Values of net spin moment per atom and surface energy in films with (100) faces

Calculations with PBE in VASP supplied the net spin moment per atom and surface energy of the 19 films with (100) faces shown in the table.

```
crystal         crystal structure    film  net moment per atom (μB)  surface energy (J/m²)
MnCrB8(100)                  C2/m   5.4 Å                       0.1                  3.830
Fe3C(100)                    Pnma   5.0 Å                       1.7                  2.798
CrCoSi2(100)                 P2_1  13.7 Å                       0.2                  2.443
Fe3Ni2Pt(100)                Cmmm   5.5 Å                       1.8                  2.232
Ni3Pt2(100)                  C2/m  11.2 Å                       0.6                  2.048
AlCo(100)                    Pmmn   6.7 Å                       0.5                  1.950
Co3Ag(100)                 I4/mmm   5.5 Å                       1.4                  1.789
Al2CoNi(100)               I4/mmm  10.1 Å                       0.0                  1.733
CoPd(100)                    C2/m  13.1 Å                       1.1                  1.527
CoCu(100)                    C2/m  16.5 Å                       0.8                  1.517
MgMn2Ir(100)                 Ama2   9.0 Å                       2.0                  1.374
MnCoAs2(100)               Pmn2_1   5.2 Å                       0.9                  1.163
MgCoO2(100)                Pmn2_1   4.9 Å                       0.8                  0.923
CrO2(100)                P4_2/mnm   8.9 Å                       0.7                  0.904
VWO4(100)                    Cmmm  13.3 Å                       0.3                  0.814
BaMnCoAs2(100)              I-4m2   4.0 Å                       0.8                  0.810
TiTaO4(100)                 I-4m2   3.9 Å                       0.1                  0.578
GaCoAgO3(100)              Pmn2_1   4.0 Å                       0.5                  0.399
TaVSe4(100)                  Cmmm   8.7 Å                       0.3                  0.203
```

The net spin moment per atom does not follow the surface energy in any evident manner here. MgMn2Ir(100) shows the largest net spin moment per atom in the table (2.0 μB), while Al2CoNi(100) shows the smallest net spin moment per atom (0.0 μB).